### Crystals of space group P6_3/mcm: formation energy and lattice parameter c

For 10 crystals of space group P6_3/mcm, the table gives the formation energy and lattice parameter c. These are calculated values, obtained with rev-vdW-DF2 in VASP.

| crystal | formation energy (eV/atom) | c (Å) |
|---|---|---|
| Ga2InN3 | 0.0403 | 7.19 |
| B2SbN3 | -0.4039 | 6.17 |
| FeI3 | -0.4100 | 6.23 |
| InB2N3 | -0.5726 | 7.05 |
| CoBr3 | -0.6170 | 5.91 |
| CoCl3 | -0.7745 | 5.61 |
| FeCl3 | -0.8238 | 5.54 |
| ScB2N3 | -1.0412 | 7.77 |
| AlB2N3 | -1.1230 | 6.90 |
| HfCl3 | -1.8618 | 5.95 |

The highest formation energy in the table belongs to Ga2InN3, at 0.0403 eV/atom. At the other end, HfCl3 has the lowest formation energy, at -1.8618 eV/atom. The lattice parameter c does not appear to depend in any clear way on the formation energy for these crystals. Averaged over the 3 crystals that contain chlorine, the formation energy is -1.1534 eV/atom, compared with -0.5896 eV/atom for the rest.